Electron affinity, minimum direct gap and ionisation energy for a set of films that contain tin

The table lists 9 films that contain tin with their electron affinity, minimum direct gap and ionisation energy, all calculated with r2SCAN in the unnamed plane-wave code.

```
crystal           crystal structure                    film  electron affinity (eV)  minimum direct gap (eV)  ionisation energy (eV)
HfSnO4(100)                    Cmmm                  13.6 Å                    5.73                     2.18                     7.8
GeSn2C(100)                  Pmn2_1                   7.8 Å                    4.13                     0.67                     4.6
BeSnAs2(110)                  I-42d                   4.0 Å                    4.33                     1.44                     5.4
GeSnSeS(11-20)                  R3m                   4.0 Å                    3.67                     1.75                     5.0
GeSn3(11-20)                   P3m1         4.5 Å, H-capped                    2.93                     2.73                     5.5
Al8SiSnC4(11-20)                  –  7 Å, Sn at the surface                    4.01                     0.53                     4.3
SnPbSe2(11-20)                 R-3m                  17.3 Å                    3.73                     0.80                     4.5
Si3GeSnC3(11-20)               P3m1                   8.3 Å                    4.26                     0.38                     4.6
ThPdSn(110)            half-Heusler                   9.5 Å                    3.29                     0.29                     3.5
```

On the whole, the minimum direct gap rises with the ionisation energy: where the ionisation energy is higher, the minimum direct gap tends to be larger too. Compare Si3GeSnC3(11-20) and SnPbSe2(11-20): the ionisation energy is 4.6 eV for Si3GeSnC3(11-20) and 4.5 eV for SnPbSe2(11-20), while the minimum direct gap is 0.38 eV and 0.80 eV. So here the higher ionisation energy goes with the smaller minimum direct gap. The 3 crystals that contain carbon have a mean minimum direct gap of 0.53 eV, the others one of 1.53 eV. With an ionisation energy of 5.4 eV for BeSnAs2(110) and 5.5 eV for GeSn3(11-20), the two are close in ionisation energy. Their minimum direct gaps, 1.44 eV and 2.73 eV, are not.